This table collects calculated values for 7 sheets that contain sulfur. The properties shown are ionisation energy, electron affinity and band gap, and every value comes from RPBE calculations in GPAW 26.7.0. Before these calculations, the crystal structures had been relaxed with PBE+D3(BJ).

| crystal | form | ionisation energy (eV) | electron affinity (eV) | band gap (eV) |
|---|---|---|---|---|
| WTeS | single layer | 4.56 | 3.146 | 1.416 |
| WSeS | 4 layers | 5.10 | 4.230 | 0.866 |
| MoS2 | 2 layers | 5.39 | 4.135 | 1.255 |
| HfSeS | 2 layers | 5.63 | 4.925 | 0.706 |
| ZrS2 | 4 layers | 6.24 | 5.399 | 0.843 |
| Zr2Hf3S10 | 2 layers | 6.28 | 5.271 | 1.008 |
| InS | single layer | 6.34 | 4.400 | 1.942 |

The crystal with the largest electron affinity is ZrS2 (5.399 eV), and the one with the smallest electron affinity is WTeS (3.146 eV). As a rule, crystals with a larger electron affinity also have a higher ionisation energy, though the rule does not hold in every case. ZrS2 does not follow this pattern. Its electron affinity of 5.399 eV is larger than the 4.400 eV of InS, yet its ionisation energy, 6.24 eV, is lower than that of InS (6.34 eV).